Listed here are 20 crystals with the rock-salt structure with their transverse speed of sound, lattice parameter a, elastic constant C11 and density, all calculated with WC using SIESTA.

```
crystal  transverse speed of sound (km/s)   a (Å)  C11 (GPa)  density (g/cm³)
NbC                                  5.22  4.4646        708              7.8
NbN                                  3.97  4.3986        685              8.3
VN                                   5.21  4.0944        671              6.3
TiN                                  6.03  4.2195        636              5.5
TiC                                  6.20  4.3066        553              5.0
HfC                                  3.87  4.6196        542             12.9
ScN                                  6.19  4.4747        429              4.4
MgO                                  5.96  4.2440        288              3.5
ScS                                  4.04  5.1521        279              3.7
NiO                                  2.87  4.1406        273              7.0
ZnO                                  2.98  4.2458        233              7.0
CdS                                  2.51  5.3958        166              6.1
CdSe                                 2.12  5.6234        150              7.1
SnO                                  2.11  5.0584        149              6.9
PbTe                                 1.80  6.4754        132              8.2
CdTe                                 1.84  5.9790        131              7.5
NaH                                  3.79  4.8110         47              1.4
KH                                   2.71  5.6198         31              1.5
CsH                                  1.51  6.2670         27              3.6
RbH                                  1.70  5.9461         25              2.7
```

There is a general tendency for a higher elastic constant C11 to be accompanied by a higher transverse speed of sound. NbN is an exception: its elastic constant C11 is higher than that of ScN (685 GPa against 429 GPa), yet its transverse speed of sound is lower (3.97 km/s against 6.19 km/s).